We used UPET with PET-OMAD-S to calculate the elastic constant C11, Young's modulus and volume per atom of 7 crystals that contain tin, and the table summarizes what came out.

```
crystal            C11 (GPa)  Young's modulus (GPa)  volume per atom (Å³)
CdSnF6 (R-3)              30                  33.11                15.616
CdSnTeSe (P3m1)           53                  18.71                32.924
GeSnTe2 (P4/mmm)          81                  65.02                28.346
SnPb2SeS2 (P-3m1)         85                  64.91                25.855
CuAg4AuSn6 (R-3)          88                  47.75                21.752
Ge3SnSe2S6 (R-3m)         98                  77.63                20.526
Pt6SiGeSn (P-6)          248                  66.31                15.586
```

Of all the crystals listed, Pt6SiGeSn has the highest elastic constant C11 (248 GPa) and CdSnF6 the lowest (30 GPa). The elastic constant C11 tends to follow the Young's modulus, being higher for most crystals whose Young's modulus is higher.

GeSnTe2 and CuAg4AuSn6 go against this tendency: with a Young's modulus of 65.02 GPa, GeSnTe2 exceeds CuAg4AuSn6 (47.75 GPa) in this respect, yet its elastic constant C11, 81 GPa, is lower than that of CuAg4AuSn6, 88 GPa. The mean elastic constant C11 is 142 GPa among the 3 crystals that contain germanium and 64 GPa among those that do not. GeSnTe2 and Pt6SiGeSn have nearly the same Young's modulus (65.02 GPa and 66.31 GPa), yet their elastic constant C11 differs clearly, 81 GPa against 248 GPa.